I calculated the elastic constant C11, elastic constant C12, minimum optical phonon frequency and elastic constant C13 of 9 crystals of space group R-3m with PET-OMat-S+D3(BJ), using UPET 0.3.1, and the values are collected in the table below.

```
crystal	C11 (GPa)	C12 (GPa)	min. optical phonon at Γ (cm⁻¹)	C13 (GPa)
As2Te2S	115.5	28.45	50.5	22.33
MgSc2Se4	53.9	26.08	-27.9	24.08
ZrGe5N8	429.6	98.64	84.6	94.98
Cs2BrCl	19.9	7.05	46.3	10.51
Y2In3N5	314.9	108.13	71.0	91.50
HfGe5N8	437.7	102.60	86.2	95.10
ScInCu2O4	186.9	71.06	39.4	101.29
PbBi6S10	83.3	26.66	14.4	23.61
LuTaO4	401.6	151.39	38.8	183.28
```

HfGe5N8 comes out on top in minimum optical phonon frequency at 86.2 cm⁻¹, while MgSc2Se4 sits at the bottom with -27.9 cm⁻¹. Where the elastic constant C11 is higher, the minimum optical phonon frequency is mostly higher as well. One case that goes against this is LuTaO4 and As2Te2S: LuTaO4 has the higher elastic constant C11 of the two (401.6 GPa against 115.5 GPa), yet its minimum optical phonon frequency of 38.8 cm⁻¹ is lower than the 50.5 cm⁻¹ of As2Te2S. For the 3 crystals that contain nitrogen I get a mean minimum optical phonon frequency of 80.6 cm⁻¹, against 26.9 cm⁻¹ for all the others. The negative numbers among the phonon frequencies are imaginary frequencies, following the usual convention. Where they appear, the structure isn't stable in this form.